Each row of the table is one of 10 crystals that contain aluminium, and the columns give its band gap and effective electron mass. The numbers were calculated in VASP with PBEsol.

```
crystal       structure  band gap (eV)  electron mass (mₑ)
YAl5N6             P2/m            1.8               0.414
LuZr2AlO7          Imma            1.0               0.410
MgSc2ZnAl2O8       Imm2            3.7               0.409
Sc4Al3InN8         P2/m            0.7               0.249
Zn2AlInO5      P6_3/mmc            1.6               0.246
YAl6GaIn4N12         P1            1.6               0.205
Sc2AlIn3N6         Amm2            1.3               0.186
Al2In3BN6            Cm            0.9               0.165
Al3Ga2As4N        I-4m2            0.4               0.057
AlIn6As2P5          R3m            0.3               0.039
```

As a rule, the band gap is larger where the effective electron mass is larger. This is a tendency, not a strict law. Compare Sc4Al3InN8 with Sc2AlIn3N6. Although Sc4Al3InN8 has the larger effective electron mass (0.249 mₑ, against 0.186 mₑ), its band gap of 0.7 eV is smaller than the 1.3 eV of Sc2AlIn3N6. The largest effective electron mass here is that of YAl5N6, 0.414 mₑ, and the smallest is that of AlIn6As2P5, 0.039 mₑ. A nearly equal effective electron mass does not mean a similar band gap. LuZr2AlO7 has 0.410 mₑ and 1.0 eV, MgSc2ZnAl2O8 has 0.409 mₑ and 3.7 eV.